For each of 12 crystals of three elements, the table gives degree of spin polarisation near the Fermi level, maximum atomic spin moment and Fermi velocity. These are revTPSS results obtained with VASP. The crystal structures were relaxed beforehand with PBE.

\begin{tabular}{lrrr}
\hline
crystal & degree of spin polarisation (\%) & max. spin moment of an atom (μB) & mean Fermi velocity (×10⁵ m/s) \\
\hline
CdCoO2 (P4/mmm) & 95.2 & 2.6 & 1.5 \\
CoNiPd (P-6m2) & 75.2 & 2.0 & 2.5 \\
AlFe2Co (P4/mmm) & 72.8 & 2.5 & 2.5 \\
FeCoNi (P3m1) & 65.6 & 2.7 & 3.0 \\
CoNiPt2 (Pmmm) & 59.2 & 2.0 & 3.2 \\
FeCoPd (I4mm) & 63.6 & 2.9 & 3.3 \\
FeCoPt (I4mm) & 60.6 & 2.9 & 3.5 \\
FeCo2Ni (P4mm) & 61.4 & 2.7 & 3.6 \\
CoCu2Sn (P4/mmm) & 5.8 & 0.5 & 3.9 \\
Al2CoNi (P4/mmm) & 29.2 & 0.6 & 5.5 \\
TiCrN2 (P4/mmm) & 24.3 & 2.4 & 5.8 \\
Al2CoPt (P4/mmm) & 30.7 & 0.8 & 7.1 \\
\hline
\end{tabular}

In most cases, the higher the degree of spin polarisation near the Fermi level, the lower the Fermi velocity. Against the tendency: degree of spin polarisation near the Fermi level 30.7 % for Al2CoPt and 5.8 % for CoCu2Sn, Fermi velocity 7.1 ×10⁵ m/s and 3.9 ×10⁵ m/s. The Fermi velocity of Al2CoPt is thus higher despite its higher degree of spin polarisation near the Fermi level. A further exception is FeCo2Ni. Its degree of spin polarisation near the Fermi level of 61.4 % is higher than that of CoNiPt2 (59.2 %), but its Fermi velocity of 3.6 ×10⁵ m/s is higher than the 3.2 ×10⁵ m/s of CoNiPt2.